The following 8 crystals that contain indium were calculated with PBE+D3 in Quantum ESPRESSO, and the table reports their densities of states near the Fermi level. Before these calculations, all structures were relaxed with PBE+D3(BJ). Of the quantities listed, the mean atomic mass is the one determined by the formula and not by the calculations.

| crystal | structure | DOS within 0.2 eV of the Fermi level (states/eV per atom) | mean atomic mass (u) |
|---|---|---|---|
| InTlTe3 | R3m | 0.50 | 140.4 |
| In2Te3 | P-3m1 | 0.44 | 122.5 |
| InAuNF | R3m | 0.33 | 86.2 |
| In3SbTe6 | R3m | 0.28 | 123.2 |
| In2BiF | P4/nmm | 0.27 | 114.4 |
| InHgSeS | P-6m2 | 0.27 | 106.6 |
| In2TeSeS | R3m | 0.26 | 93.7 |
| InCuNF | R3m | 0.23 | 52.8 |

There is a general tendency for the density of states near the Fermi level to increase along with the mean atomic mass, with some departures from it. In2BiF and InAuNF run counter to this tendency. In2BiF has the higher mean atomic mass of the two, 114.4 u against 86.2 u, but a lower density of states near the Fermi level, 0.27 states/eV per atom against 0.33 states/eV per atom.

These results do not indicate whether every crystal listed can be made. Some of them exist only on paper.